# Data set on point defects in crystals that contain copper, with change in volume per atom and distance to the site's neighbours

This entry records change in volume per atom and distance to the site's neighbours of 8 point defects in crystals that contain copper. The values were calculated with PET-MAD-S 1.6, using UPET.

```
crystal       crystal structure                      defect  change in volume (%)  mean distance to neighbours (Å)
Mg3Cu2As2Te              P4/mmm  Br-doped, cell of 32 atoms                −1.140                             2.85
Cu5Au3Sn8                  P2/m                    6.25% Ga                −1.106                             2.69
MgAl2Cu                    Cmcm                      25% Ni                −1.060                             2.53
TlCu2Se2                 I4/mmm                       10% S                −0.820                             2.33
Al3Cu4                     R-3m                    8.33% Ge                 0.335                             2.72
CuSe2                      Pnnm  Ag-doped, cell of 24 atoms                 2.406                             2.71
Al3Cu4Ru3                    Pm                      25% Pd                 3.358                             2.68
Sr2ZnCu2S2O2             I4/mmm                      25% Cl                 4.103                             2.94
```

Of the crystals listed, Sr2ZnCu2S2O2 with 25% Cl had the largest distance to the site's neighbours, 2.94 Å, and TlCu2Se2 with 10% S the smallest distance to the site's neighbours, 2.33 Å. The data gave no sign of a clear link between change in volume per atom and distance to the site's neighbours.